### Crystals that contain lead: elastic constant C13, density and longitudinal speed of sound

This entry recorded the elastic constant C13, density and longitudinal speed of sound of 9 crystals that contain lead. All values were calculated at the PET-MAD-S 1.6 level with UPET.

```
crystal    structure  C13 (GPa)  density (g/cm³)  longitudinal speed of sound (km/s)
Pb2IN           R-3m      35.09             8.79                                2.98
MgPb3Se4        R-3m      40.17             7.34                                3.38
Pb3SeS2        P-3m1      43.10             7.65                                3.38
CdSnPbSe3       P3m1      41.66             7.04                                3.42
MoPb2         P6_222      70.96            12.77                                3.53
Ge3Pb         P6_3mc      30.19             6.39                                3.65
Ge5Pb          I-4m2      39.51             6.07                                3.90
Si7Pb          I-42m      54.09             3.77                                6.00
SnPbB12       P4/mmm      44.73             5.22                                7.14
```

Crystals with a higher density tended to have a lower longitudinal speed of sound. The tendency did not hold for MoPb2 and MgPb3Se4. With a higher density (12.77 g/cm³ against 7.34 g/cm³), MoPb2 nevertheless had the higher longitudinal speed of sound of the two (3.53 km/s against 3.38 km/s). Of the crystals listed, MoPb2 had the highest density, 12.77 g/cm³, and Si7Pb had the lowest density, 3.77 g/cm³.